On the outward shift of the neighbours, defect formation energy and maximum shift of a host atom of silicon vacancies in crystals that contain germanium

Here we turn to 7 silicon vacancies in crystals that contain germanium. Their outward shift of the neighbours, defect formation energy and maximum shift of a host atom, as listed in the table, come from calculations with PET-OMat-S performed in UPET.

```
crystal     crystal structure                                                                                          defect  mean outward shift of neighbours (Å)  defect formation energy (eV)  max. shift of a host atom (Å)
WMo3Si4Ge4               P4mm                                      Si vacancy (next to 4 Ge, 5 Mo and 1 Si), cell of 23 atoms                                   0.0                         1.930                          0.136
Si9Ge5                    R3m                                                      Si vacancy (site 5 of 9), cell of 41 atoms                                  -0.2                         2.656                          0.261
SiGe5                   I-4m2                                                                    Si vacancy, cell of 29 atoms                                  -0.3                         2.463                          0.279
Si5Ge                   I-4m2                                                      Si vacancy (site 2 of 3), cell of 29 atoms                                  -0.3                         3.645                          0.326
Si3Ge                    P3m1  Si vacancy (next to 3 Ge and 1 Si), −1.5% biaxial strain in the (0001) plane, cell of 35 atoms                                  -0.3                         2.596                          0.335
Si6Ge3C                    Cm                                                      Si vacancy (site 5 of 6), cell of 29 atoms                                  -0.3                         2.366                          0.543
Si2Ge3Sn                 P3m1                                                      Si vacancy (site 2 of 4), cell of 47 atoms                                  -0.6                         2.561                          2.095
```

At the upper end of the maximum shift of a host atom values stands the Si vacancy in Si2Ge3Sn with 2.095 Å. The lower end is held by the Si vacancy in WMo3Si4Ge4, with 0.136 Å. The table shows a general tendency for the outward shift of the neighbours to decrease with increasing maximum shift of a host atom, even if individual crystals depart from it.

All defects considered here are neutral. Their energies are given for atoms exchanged with the pure elements.